Defect formation energy and density of states near the Fermi level for a set of titanium vacancies

This table holds the defect formation energy and density of states near the Fermi level of 12 titanium vacancies. All values were computed in VASP at the PBEsol level.

```
crystal      crystal structure                                                 defect  defect formation energy (eV)  DOS within 0.4 eV of the Fermi level (states/eV per atom)
Ti5Si3                P6_3/mcm            Ti vacancy (15-fold site), cell of 31 atoms                          2.50                                                       0.72
HfTiCN                  P4/mmm                           Ti vacancy, cell of 31 atoms                          4.85                                                       0.23
Hf2Ti5IrSi8                 Pm             Ti vacancy (site 4 of 5), cell of 31 atoms                          2.38                                                       0.45
Zr2HfTiN4                  R3m                           Ti vacancy, cell of 31 atoms                          3.51                                                       0.29
Ti3Al5                    Pmmm  Ti vacancy (next to 10 Al and 2 Ti), cell of 31 atoms                          0.99                                                       0.63
ZrTi5N6                  P-3m1             Ti vacancy (site 1 of 3), cell of 47 atoms                          4.12                                                       0.36
Ti5Re24                  I-43m  Ti vacancy (next to 15 Re and 1 Ti), cell of 28 atoms                          2.61                                                       0.75
Ti3NbSi2C2                Pmm2             Ti vacancy (site 1 of 3), cell of 31 atoms                          3.59                                                       0.65
Ti3Al8Mo                  Imm2             Ti vacancy (site 1 of 3), cell of 23 atoms                          1.99                                                       0.52
Ti2W3CN4                  P3m1             Ti vacancy (site 1 of 2), cell of 39 atoms                          3.02                                                       0.30
Ti4C3N                   Pm-3m     Ti vacancy (next to 4 C and 2 N), cell of 31 atoms                          7.33                                                       0.21
HfTi5N6                   P2/m             Ti vacancy (site 3 of 3), cell of 23 atoms                          3.62                                                       0.35
```

The highest defect formation energy in the set belongs to the Ti vacancy in Ti4C3N at 7.33 eV, the lowest to the Ti vacancy in Ti3Al5 at 0.99 eV. In most cases a crystal whose defect formation energy is higher than another's has a density of states near the Fermi level that is lower. Compare the Ti vacancy in ZrTi5N6 and the Ti vacancy in Zr2HfTiN4: the defect formation energy is 4.12 eV for the Ti vacancy in ZrTi5N6 and 3.51 eV for the Ti vacancy in Zr2HfTiN4, while the density of states near the Fermi level is 0.36 states/eV per atom and 0.29 states/eV per atom. So here the higher defect formation energy goes with the higher density of states near the Fermi level. The defects are neutral, and their energies are for atoms exchanged with the pure elements.